The table lists the band gap and effective electron mass of 15 crystals that contain indium, all calculated with LDA in CP2K. The crystal structures had been relaxed with PBEsol before these calculations.

| crystal | structure | band gap (eV) | electron mass (mₑ) |
|---|---|---|---|
| Na5InSe2S2 | P2_1 | 1.511 | 0.2 |
| Zn2Al3InO8 | Cm | 1.419 | 0.3 |
| GaInO3 | R32 | 1.508 | 0.2 |
| YIn3O6 | R3 | 1.905 | 0.3 |
| ScInN2 | P-3m1 | 0.567 | 0.4 |
| Sc2Al3In2N7 | R3m | 0.818 | 0.5 |
| InB3N4 | P-43m | 3.426 | 0.9 |
| Y5InN6 | C2/m | 0.502 | 0.2 |
| Mg3In2GeO8 | Cm | 1.708 | 0.3 |
| AlGa2InO6 | R3 | 2.557 | 0.2 |
| Sc4InN5 | Immm | 0.482 | 0.3 |
| AlIn3O6 | R-3 | 1.609 | 0.2 |
| VInCd2O6 | C2/m | 1.077 | 1.0 |
| GaInO3 | Cm | 1.098 | 0.2 |
| ZnIn2S4 | spinel | 1.056 | 0.1 |

At 3.426 eV, the band gap of InB3N4 is the largest in the set. That of Sc4InN5, 0.482 eV, is the smallest. Across this set, the effective electron mass does not follow the band gap in any clear way. On average, the band gap is 0.622 eV for the 3 crystals that contain scandium and 1.615 eV for the rest. The band gaps here come from LDA, which usually gives values smaller than measured.